# Crystals of space group P3m1 that contain germanium: density and formation energy

Below are 12 crystals of space group P3m1 that contain germanium. Their density and formation energy come from calculations with PET-OMAD-S in UPET 0.3.1.

```
crystal,density (g/cm³),formation energy (eV/atom)
BeGeAs2,4.9,-0.1067
KNaGe7,5.0,0.0057
Ge3TeSeS,5.6,-0.1882
AuGe2SbTe5,7.7,-0.0773
Ge4SnC3,5.9,0.6341
Pd2Ir2SiGe,13.3,-0.3781
ZnGeN2,6.0,-0.1489
Si3Ge4C,4.3,0.3024
Si5Ge3,3.6,0.0137
SiGe11,5.1,0.0086
Si3Ge5,4.3,0.0121
Ge2SnTe2Se,6.3,-0.2084
```

The highest density belongs to Pd2Ir2SiGe, with 13.3 g/cm³. The lowest density belongs to Si5Ge3, with 3.6 g/cm³. There is a trend in the table. Crystals with a higher density tend to have a lower formation energy.

Ge4SnC3 does not fit the trend when compared with BeGeAs2. It has the higher density of the two (5.9 g/cm³ and 4.9 g/cm³). However, its formation energy is higher (0.6341 eV/atom and -0.1067 eV/atom). AuGe2SbTe5 and Ge3TeSeS are also an exception. AuGe2SbTe5 has the higher density (7.7 g/cm³ against 5.6 g/cm³), but its formation energy is higher (-0.0773 eV/atom against -0.1882 eV/atom). Some of these crystals exist only on paper. The calculations do not show whether all of them can be made.